For 18 crystals that contain nickel, the table gives density of states near the Fermi level and maximum atomic spin moment as calculated with WC in FLEUR MaX-R8.1. Before these calculations, all structures had been relaxed with PBEsol.

\begin{tabular}{lrrr}
\hline
crystal & structure & DOS within 0.2 eV of the Fermi level (states/eV per atom) & max. spin moment of an atom (μB) \\
\hline
Ni7Pd & C2/m & 1.602 & 0.70 \\
Ni7Pt & C2/m & 1.562 & 0.73 \\
Ni3Pt & R-3m & 1.562 & 0.74 \\
CoNiRu2 & Pmm2 & 1.262 & 1.22 \\
MnFeCoNi & Pmmm & 1.370 & 1.62 \\
CoNi5 & C2/m & 1.287 & 1.74 \\
CoNiCuPt & Pmmm & 1.342 & 1.80 \\
FeNiB & Ima2 & 0.783 & 1.80 \\
CoNiPt2 & P3m1 & 1.158 & 1.96 \\
FeNi5 & Pmmm & 1.130 & 2.64 \\
AlFeNiIr & Pmmm & 0.867 & 2.70 \\
Fe3CoNiPt & P4mm & 0.966 & 2.77 \\
FeNi6Pt & P4/mmm & 1.231 & 2.79 \\
Fe3Ni4Pt & Pmmm & 0.864 & 2.83 \\
LaMn2Ni3 & P6/mmm & 0.820 & 2.94 \\
MnFeNi6 & P4/mmm & 0.761 & 3.12 \\
FeNiPd2 & P4/mmm & 0.805 & 3.17 \\
MnNi & CsCl type & 0.783 & 3.38 \\
\hline
\end{tabular}

- Of all entries, MnNi has the largest maximum atomic spin moment (3.38 μB) and Ni7Pd the smallest (0.70 μB).
- The density of states near the Fermi level mostly falls as the maximum atomic spin moment rises: a larger maximum atomic spin moment tends to mean a lower density of states near the Fermi level.
- Compare FeNi6Pt with FeNiB: maximum atomic spin moment 2.79 μB against 1.80 μB, density of states near the Fermi level 1.231 states/eV per atom against 0.783 states/eV per atom. The maximum atomic spin moment of FeNi6Pt is larger, and still its density of states near the Fermi level is higher.
- Averaged over the 9 crystals that contain iron, the maximum atomic spin moment is 2.60 μB, against 1.69 μB for the others.